The Debye temperature and minimum optical phonon frequency below were calculated for 10 crystals that contain cobalt with PET-OMat-S, using UPET 0.3.1.

| crystal | elastic Debye temperature (K) | min. optical phonon at Γ (cm⁻¹) |
|---|---|---|
| TaNbCo4 (R-3m) | 455.90 | 11 |
| Co3W3SiGe2 (P-62m) | 412.65 | 82 |
| Nb3Co6CuW3 (Cm) | 411.70 | 84 |
| VCoPt2Si4 (Pm) | 370.65 | 86 |
| Hf3Co4Ni2Si6 (Fmmm) | 442.69 | 87 |
| Al4Co4NiRu (P4/mmm) | 532.46 | 90 |
| Co3Cu (R-3m) | 447.16 | 92 |
| CoRu2Si6 (P-3m1) | 366.66 | 94 |
| CoPdPtRu (Pmmm) | 366.41 | 113 |
| CoNi3Si3Ge (Pm) | 458.03 | 137 |

In this table, minimum optical phonon frequency and Debye temperature show no clear relation. Of all entries, CoNi3Si3Ge has the highest minimum optical phonon frequency (137 cm⁻¹) and TaNbCo4 the lowest minimum optical phonon frequency (11 cm⁻¹).